# Calculated bulk modulus and longitudinal speed of sound of crystals that contain calcium

In this experiment the bulk modulus and longitudinal speed of sound of 20 crystals that contain calcium were computed with SevenNet-l3i5+D3(BJ), and SevenNet was used for all runs. The table collects the results.

```
crystal,structure,bulk modulus (GPa),longitudinal speed of sound (km/s)
Ca2TiSiO6,P4/mmm,212.4,9.614
Ca2TaAlO6,P4/mmm,181.5,7.615
BaCaHf2O6,P4/mmm,166.9,6.221
SrCaHf2O6,Imm2,164.2,6.175
Ca2HfSnO6,P2_1/c,161.1,6.643
Ca4Hf3SnO12,P-1,160.2,6.484
Ca4HfSn3O12,P-1,157.8,6.748
BaCaSn2O6,P4/mmm,148.4,6.522
CaMg4O5,Immm,140.2,8.806
CaMg2N2,P-3m1,114.3,8.474
Ca4Al6SO12,I-43m,92.0,7.307
Ca4PdS6,R-3c,57.6,5.180
CaMg2As2,P-3m1,57.2,5.363
Ca8BiAs3O2,Amm2,55.6,4.826
Ca4BiAsO,Cmcm,52.0,4.127
Ca8Bi3AsO2,Amm2,48.1,3.739
CaLiGaAs2,P3m1,47.8,4.257
Sr2Ca2BiSbO,I4mm,47.4,3.815
CaMg2Sb2,P-3m1,43.6,4.202
CaMg2Bi2,P-3m1,39.6,3.219
```

- As a rule, where the bulk modulus is higher, the longitudinal speed of sound is higher too.
- BaCaHf2O6 and CaMg2N2 go against this tendency: BaCaHf2O6 has the higher bulk modulus (166.9 GPa against 114.3 GPa), yet its longitudinal speed of sound is lower, 6.221 km/s against 8.474 km/s.
- The series CaMg2As2 57.2 GPa, CaMg2Sb2 43.6 GPa, CaMg2Bi2 39.6 GPa replaces one element by the next one down its group at each step, and the bulk modulus decreases every time.